## Calculated elastic constant C11, mean nearest-neighbour distance and elastic constant C12 of crystals with the Heusler structure

The table covers 10 crystals with the Heusler structure. Their elastic constant C11, mean nearest-neighbour distance and elastic constant C12 were obtained from calculations with PBEsol in GPAW.

| crystal | C11 (GPa) | mean nearest-neighbour distance (Å) | C12 (GPa) |
|---|---|---|---|
| CsNa2P | 46 | 3.26 | 11.69 |
| KNa2P | 42 | 3.10 | 16.90 |
| LiLuCu2 | 79 | 2.76 | 65.37 |
| LiMg2Pt | 100 | 2.76 | 62.70 |
| HfRu2Sn | 373 | 2.76 | 144.38 |
| Li2AlAg | 53 | 2.69 | 46.87 |
| MgNi2Sn | 164 | 2.64 | 114.15 |
| AlCu2Ag | 139 | 2.60 | 136.90 |
| ZrGaCo2 | 264 | 2.59 | 146.78 |
| AlGaRu2 | 335 | 2.59 | 171.18 |

Where the elastic constant C12 is higher, the mean nearest-neighbour distance is usually smaller. The trend does not hold for LiLuCu2 compared with Li2AlAg. With an elastic constant C12 of 65.37 GPa against 46.87 GPa, LiLuCu2 still has the larger mean nearest-neighbour distance, 2.76 Å against 2.69 Å. Likewise, HfRu2Sn has a higher elastic constant C12 than MgNi2Sn (144.38 GPa vs. 114.15 GPa) but the larger mean nearest-neighbour distance of the two (2.76 Å vs. 2.64 Å).